For 14 crystals of three elements, we calculated minimum direct gaps with PBE+D3 in CP2K. The results are in the table. Geometries were taken from an earlier relaxation with PBE+D3(BJ). Unlike the other columns, the mean atomic mass follows directly from the formula.

| crystal | minimum direct gap (eV) | mean atomic mass (u) |
|---|---|---|
| CdPb3O4 (P4mm) | 1.57 | 100 |
| InCuBr4 (C2/m) | 0.22 | 83 |
| Zn3In2O6 (P3m1) | 0.56 | 47 |
| Si4GeC7 (P-6) | 0.24 | 22 |
| AlAuSe2 (Pmn2_1) | 0.40 | 95 |
| SnPbAs2 (R3m) | 0.33 | 119 |
| ZnCdBr4 (C2/m) | 2.99 | 83 |
| Rb5PH2 (P4/mmm) | 0.39 | 58 |
| GaInSe2 (P3m1) | 0.33 | 86 |
| AuHO (Aem2) | 0.38 | 71 |
| In4Se3S (P3m1) | 0.43 | 91 |
| B4AsN3 (P-6m2) | 0.36 | 20 |
| B4PN3 (Imm2) | 1.37 | 15 |
| AlB5N6 (Amm2) | 2.95 | 14 |

ZnCdBr4 has the largest minimum direct gap, at 2.99 eV. InCuBr4 has the smallest minimum direct gap, at 0.22 eV. We see no clear link between the minimum direct gap and the mean atomic mass here. The 3 crystals that contain boron have a mean minimum direct gap of 1.56 eV. For the others, the mean is 0.71 eV.